### Net spin moment per atom outside the frozen 4f shells, volume per atom and formation energy across crystals of space group P6/mmm

Each row holds one of 7 crystals of space group P6/mmm, with its net spin moment per atom outside the frozen 4f shells, volume per atom and formation energy as calculated by PBE in VASP 6.6.1.

```
crystal       net moment per atom, without frozen 4f (μB)  volume per atom (Å³)  formation energy (eV/atom)
PrCo2Sn9                                              0.0                  24.9                       0.060
DyGa6Ni6                                              0.0                  13.9                      −0.463
SmV3Ni2                                               0.0                  15.9                       0.008
DyNi4B                                                0.0                  12.3                      −0.501
Er3Co11B4                                             0.4                  11.7                      −0.388
SmMnCo3B                                              0.0                  12.8                      −0.262
Sm2Lu3Fe19B6                                          1.1                  12.5                      −0.267
```

- At 24.9 Å³, the volume per atom of PrCo2Sn9 is the largest in the table. Er3Co11B4 sits at the other end with 11.7 Å³.
- In most cases, a crystal whose formation energy is higher also has a larger volume per atom.
- Sm2Lu3Fe19B6 breaks the pattern relative to DyGa6Ni6. Its formation energy is higher (−0.267 eV/atom against −0.463 eV/atom), while its volume per atom is smaller (12.5 Å³ against 13.9 Å³).